The table lists 10 crystals of four elements together with their formation energy and net spin moment per atom, calculated with PBE+U in VASP 6.6.1. Unlike the other columns, the mean atomic mass is obtained from the formula and not from calculation.

| crystal | structure | formation energy (eV/atom) | net moment per atom (μB) | mean atomic mass (u) |
|---|---|---|---|---|
| Na2Li4MnO5 | I4mm | -1.80 | 0.2 | 17.39 |
| SrVSi3O9 | P-6c2 | -3.14 | 0.0 | 26.20 |
| NaNiOF2 | P-1 | -1.90 | 0.0 | 27.14 |
| Mg2MnAs2O8 | P2_1/c | -2.30 | 0.0 | 29.34 |
| Mg2Zn2FeO5 | C2/m | -2.18 | 0.0 | 31.52 |
| BaMn3Ni4O12 | Im-3 | -1.54 | 0.8 | 36.45 |
| CaLaV3O7 | P2_1 | -2.86 | 0.5 | 36.98 |
| Rb3FeSn2O7 | C2/c | -1.85 | 0.4 | 50.90 |
| Ba3NbMnO7 | Aea2 | -2.98 | 0.3 | 55.99 |
| EuRu2BP | Cmcm | -0.44 | 1.4 | 79.18 |

A higher mean atomic mass goes, as a rule, with a larger net spin moment per atom. A counterexample is provided by Ba3NbMnO7 and BaMn3Ni4O12. The mean atomic mass is 55.99 u for Ba3NbMnO7 and 36.45 u for BaMn3Ni4O12, so that of Ba3NbMnO7 is higher. The net spin moment per atom is 0.3 μB for Ba3NbMnO7 and 0.8 μB for BaMn3Ni4O12, so that of Ba3NbMnO7 is smaller. It should be kept in mind that these calculations say nothing about whether all of the crystals can be made. Several of them exist only on paper.